**Data on mean nearest-neighbour distance and density of states near the Fermi level for films with (001) faces that contain germanium**

For 10 films with (001) faces that contain germanium, the table reports mean nearest-neighbour distance and density of states near the Fermi level. All entries come from PBE calculations run in GPAW 26.7.0.

```json
[
  {"crystal": "CrGeTe2(001)", "crystal structure": "Pnnm", "film": "8.2 Å", "mean nearest-neighbour distance (Å)": 2.755, "DOS within 0.2 eV of the Fermi level (states/eV per atom)": 0.2},
  {"crystal": "Zr2Si3Ge(001)", "crystal structure": "C2/m", "film": "7.4 Å", "mean nearest-neighbour distance (Å)": 2.560, "DOS within 0.2 eV of the Fermi level (states/eV per atom)": 0.4},
  {"crystal": "Ni3Si2Ge(001)", "crystal structure": "–", "film": "8 Å, Ge at the surface", "mean nearest-neighbour distance (Å)": 2.297, "DOS within 0.2 eV of the Fermi level (states/eV per atom)": 0.4},
  {"crystal": "Ge3Sn4(001)", "crystal structure": "C2/m", "film": "12.3 Å", "mean nearest-neighbour distance (Å)": 2.874, "DOS within 0.2 eV of the Fermi level (states/eV per atom)": 0.4},
  {"crystal": "YGe(001)", "crystal structure": "Cmcm", "film": "11.9 Å", "mean nearest-neighbour distance (Å)": 2.800, "DOS within 0.2 eV of the Fermi level (states/eV per atom)": 0.5},
  {"crystal": "WSiGe(001)", "crystal structure": "–", "film": "8 Å, Ge at the surface", "mean nearest-neighbour distance (Å)": 2.633, "DOS within 0.2 eV of the Fermi level (states/eV per atom)": 0.6},
  {"crystal": "MoGe2(001)", "crystal structure": "–", "film": "12 Å, Ge at the surface", "mean nearest-neighbour distance (Å)": 2.683, "DOS within 0.2 eV of the Fermi level (states/eV per atom)": 0.7},
  {"crystal": "HfVGe(001)", "crystal structure": "I4/mmm", "film": "14.4 Å", "mean nearest-neighbour distance (Å)": 2.654, "DOS within 0.2 eV of the Fermi level (states/eV per atom)": 0.7},
  {"crystal": "TiTaNbGe6(001)", "crystal structure": "–", "film": "14 Å, Ti at the surface", "mean nearest-neighbour distance (Å)": 2.634, "DOS within 0.2 eV of the Fermi level (states/eV per atom)": 0.7},
  {"crystal": "Al2Mo3Ge4(001)", "crystal structure": "–", "film": "12 Å, Al at the surface", "mean nearest-neighbour distance (Å)": 2.662, "DOS within 0.2 eV of the Fermi level (states/eV per atom)": 0.8}
]
```

In this set, knowing the density of states near the Fermi level of a crystal says little about its mean nearest-neighbour distance. Among all entries, Al2Mo3Ge4(001) shows the highest density of states near the Fermi level (0.8 states/eV per atom) and CrGeTe2(001) the lowest (0.2 states/eV per atom).